**Computed band gaps for a set of crystals of space group P2/m that contain selenium**

For 7 crystals of space group P2/m that contain selenium, the band gaps were calculated with HSE06. The program used was the unnamed code. The table below shows the results. Before these calculations, the structures had been relaxed with PBE+D3(BJ), which is a different method. Only the mean atomic mass does not come from the calculations. It is computed from the formula.

| crystal | mean atomic mass (u) | band gap (eV) |
|---|---|---|
| VSnSe4 | 80.9 | 0.000 |
| ZrPtSe2S2 | 84.7 | 0.903 |
| PtSnSe2S2 | 89.3 | 0.823 |
| VPtSe4 | 93.7 | 0.000 |
| ZrHfSe4 | 97.6 | 0.733 |
| HfPtSe2S2 | 99.3 | 1.012 |
| HfPtSe4 | 114.9 | 0.520 |

For these crystals, the mean atomic mass and the band gap are not related in any obvious way. The 3 crystals that contain sulfur have a mean band gap of 0.913 eV. The mean for the other crystals is 0.313 eV.